Calculated minimum direct gap, mean nearest-neighbour distance and surface energy for films with (110) faces that contain oxygen

The following data cover 7 films with (110) faces that contain oxygen. For each, the table gives the minimum direct gap, mean nearest-neighbour distance and surface energy, calculated with PBEsol in VASP 6.6.1.

```
crystal	crystal structure	film	minimum direct gap (eV)	mean nearest-neighbour distance (Å)	surface energy (J/m²)
SiO2(110)	rutile	14.8 Å	3.857	1.7433	1.39
GaAgO2(110)	I-42d	5.4 Å	1.090	1.8808	0.99
Sc2Si2O7(110)	C2/m	15.2 Å	4.164	1.7123	0.96
Mg4ZnO5(110)	I4/mmm	6.3 Å	3.003	2.0957	0.96
Sr2InPO6(110)	Fm-3m	5.4 Å	1.983	1.7989	0.86
V2Cd2O7(110)	C2/m	16.3 Å	2.638	1.8031	0.46
BaSrO2(110)	P4/mmm	5.4 Å	1.724	2.4513	0.35
```

Among these crystals the minimum direct gap is largest for Sc2Si2O7(110) and smallest for GaAgO2(110), with values of 4.164 eV and 1.090 eV. Broadly, the mean nearest-neighbour distance moves against the minimum direct gap: a larger minimum direct gap mostly goes with a smaller mean nearest-neighbour distance. One exception is Mg4ZnO5(110). Its minimum direct gap is larger than that of Sr2InPO6(110) (3.003 eV against 1.983 eV), yet its mean nearest-neighbour distance is larger (2.0957 Å against 1.7989 Å).